Point defects in crystals that contain silicon: change in volume per atom and distance to the site's neighbours

Below are 20 point defects in crystals that contain silicon with their change in volume per atom and distance to the site's neighbours. Each value was calculated in the unnamed plane-wave code with PBEsol.

```
crystal       crystal structure                                             defect  change in volume (%)  mean distance to neighbours (Å)
Si7Ge4C                      Cm                                           12.5% Ga                  −0.2                           2.3631
SiC                         R3m                                           4.76% Bi                   3.1                           2.1999
NiSi2                  fluorite                         Co-doped, cell of 48 atoms                  −0.4                           2.3083
SiGe6Sn                    P3m1                          B-doped, cell of 32 atoms                  −2.9                           2.1797
PtSi                       Pnma                                             25% Sn                   8.0                           2.7781
Si6Ge3Sn                   Imm2                         As-doped, cell of 30 atoms                   0.2                           2.4538
Pt2Si3                 P6_3/mmc                         Ga-doped, cell of 40 atoms                   0.3                           2.6720
W2Si3Ge                    Cmmm                          V-doped, cell of 24 atoms                  −0.7                           2.5722
SiGe9                       R3m                          P-doped, cell of 40 atoms                   0.6                           2.4444
SmMn2Si2                 I4/mmm                         As-doped, cell of 25 atoms                   0.2                           2.4340
Pt2Si                     P-62m                                           16.7% Ni                  −3.0                           2.6995
RuWSi                     P-62m                         Al-doped, cell of 27 atoms                   0.5                           2.3915
MgGa2SiN4                 I-42m                         Cd-doped, cell of 40 atoms                   1.8                           2.1675
CoNi3Si8                   Cmmm                                           6.25% Ge                   1.2                           2.5551
ZnSi2SnO7                    C2                         Sb-doped, cell of 33 atoms                   3.7                           1.9956
Co3PdSi3Ge                   R3                                           8.33% Al                   2.3                           2.6488
Si3Ge                      P2/m                          B-doped, cell of 32 atoms                  −2.8                           2.0813
Ti2WMoSi4                  Pmm2  6.25% Ge, +1.5% biaxial strain in the (001) plane                   0.5                           2.7819
Na2La2Si3O10             I4/mmm                                               5% F                   0.9                           1.7693
Co2NiSi6                  P-3m1                         As-doped, cell of 36 atoms                   1.1                           2.3387
```

The distance to the site's neighbours does not follow the change in volume per atom in any clear way in these data. The largest distance to the site's neighbours belongs to Ti2WMoSi4 with 6.25% Ge (2.7819 Å). The smallest distance to the site's neighbours belongs to Na2La2Si3O10 with 5% F (1.7693 Å).